The table below holds calculated values of elastic constant C44 and lattice parameter a for 10 crystals of space group P4/nmm that contain oxygen. All of them come from PBEsol runs in the unnamed code.

| crystal | C44 (GPa) | a (Å) |
|---|---|---|
| LaCrPO | 41.53 | 3.98 |
| KLaMoO4 | 30.95 | 3.97 |
| ThSeO | 70.62 | 4.00 |
| ThTeO | 77.27 | 4.10 |
| ThSO | 69.53 | 3.94 |
| LaCrSbO | 46.90 | 4.19 |
| BaSrHfTiO6 | 99.13 | 5.73 |
| KLaHfO4 | 37.84 | 3.97 |
| BaSrHfSnO6 | 87.91 | 5.83 |
| KLaZrO4 | 36.59 | 3.98 |

The elastic constant C44 peaks at 99.13 GPa for BaSrHfTiO6 and bottoms out at 30.95 GPa for KLaMoO4. A higher elastic constant C44 tends to go with a larger lattice parameter a. ThSO and KLaZrO4 go against this tendency: ThSO has the higher elastic constant C44 (69.53 GPa against 36.59 GPa), yet its lattice parameter a is smaller (3.94 Å against 3.98 Å). Along ThSO 69.53 GPa, ThSeO 70.62 GPa, ThTeO 77.27 GPa, one element descends its group and the elastic constant C44 rises step by step.